Calculated work function, mean nearest-neighbour distance and surface energy for films that contain copper

Using the unnamed code at the PBE level, we have calculated the work function, mean nearest-neighbour distance and surface energy of 13 films that contain copper, and the table below sets them side by side.

| crystal | crystal structure | film | work function (eV) | mean nearest-neighbour distance (Å) | surface energy (J/m²) |
|---|---|---|---|---|---|
| CoCu(100) | C2/m | 4.1 Å | 4.759 | 2.412 | 1.691 |
| Al2Ni3Cu3(11-20) | R-3m | 4.1 Å | 4.709 | 2.436 | 1.634 |
| Al2CuIr(110) | Cmme | 10.8 Å | 4.727 | 2.529 | 1.574 |
| GaCoCuAs(010) | Pmn2_1 | 17.3 Å | 4.435 | 2.382 | 1.479 |
| TiAlCu2(110) | P4mm | 4.1 Å | 4.284 | 2.499 | 1.437 |
| AlCu(001) | C2/m | 4.3 Å | 4.543 | 2.434 | 1.152 |
| MgCuO3(0001) | R-3 | 4.6 Å | 4.442 | 1.932 | 0.937 |
| Cu3Se2(100) | P-42_1m | 12.8 Å | 5.444 | 2.381 | 0.884 |
| CuO(101) | P4_2/mmc | 7.7 Å | 5.396 | 1.877 | 0.602 |
| CuAu5Sn6(10-10) | P-3m1 | 3.8 Å | 4.351 | 2.734 | 0.463 |
| ZnCuS2(11-20) | P3m1 | 3.8 Å | 5.761 | 2.197 | 0.314 |
| CuAuSn8(010) | C222 | 6.1 Å | 3.713 | 2.768 | 0.267 |
| FeCuSeO(11-20) | P3m1 | 7.0 Å | 5.229 | 2.039 | 0.045 |

Of the crystals in the table, ZnCuS2(11-20) has the largest work function, 5.761 eV, and CuAuSn8(010) the smallest, 3.713 eV. On the whole, crystals with a larger work function tend to have a smaller mean nearest-neighbour distance, although the trend is not without exceptions. Looking closely, CoCu(100) and MgCuO3(0001) do not fit the pattern. The work function is 4.759 eV for CoCu(100) and 4.442 eV for MgCuO3(0001), while the mean nearest-neighbour distance is 2.412 Å for CoCu(100) and 1.932 Å for MgCuO3(0001), so the mean nearest-neighbour distance of CoCu(100) is larger. The crystals Cu3Se2(100) and CuO(101) have nearly the same work function, 5.444 eV and 5.396 eV, yet their mean nearest-neighbour distance differs clearly, at 2.381 Å for Cu3Se2(100) and 1.877 Å for CuO(101).